**Computed band gap, electron affinity, surface energy and ionisation energy of selected films that contain tellurium**

The following band gap, electron affinity, surface energy and ionisation energy of 11 films that contain tellurium come from calculations I ran in SIESTA with PBEsol.

| crystal | crystal structure | film | band gap (eV) | electron affinity (eV) | surface energy (J/m²) | ionisation energy (eV) |
|---|---|---|---|---|---|---|
| TeSe5(100) | C2 | 5.3 Å | 0.43 | 5.408 | 0.316 | 5.843 |
| CdTe(10-10) | P3_121 | 9.1 Å | 0.67 | 4.336 | 0.457 | 5.002 |
| ZnSnTeC(11-20) | R3m | 7.6 Å | 0.48 | 4.258 | 0.671 | 4.736 |
| Ge2TeS(010) | Cm | 9.9 Å | 0.56 | 4.141 | 0.414 | 4.703 |
| Sn2TeS(010) | Cm | 6.4 Å | 0.16 | 4.133 | 0.495 | 4.296 |
| PdTeSe(11-20) | P3m1 | 3.9 Å | 0.16 | 4.084 | 0.692 | 4.239 |
| Ge3Te2S(010) | Cm | 8.1 Å | 0.75 | 3.995 | 0.362 | 4.742 |
| GeTe(001) | rock salt | 8.5 Å | 0.41 | 3.990 | 0.341 | 4.401 |
| ZnTe(110) | zinc blende | 6.4 Å | 1.59 | 3.669 | 0.394 | 5.256 |
| Zn3Te2Se(100) | Imm2 | 8.4 Å | 2.19 | 3.176 | 0.399 | 5.364 |
| ScCoTe(110) | half-Heusler | 4.2 Å | 0.28 | 2.806 | 1.418 | 3.089 |

I see a general tendency for the ionisation energy to decrease as the surface energy increases. The tendency does not hold for CdTe(10-10) and GeTe(001). Although CdTe(10-10) has the higher surface energy, 0.457 J/m² compared with 0.341 J/m², its ionisation energy of 5.002 eV is higher than the 4.401 eV of GeTe(001). Of all entries, ScCoTe(110) shows the highest surface energy (1.418 J/m²) and TeSe5(100) the lowest (0.316 J/m²).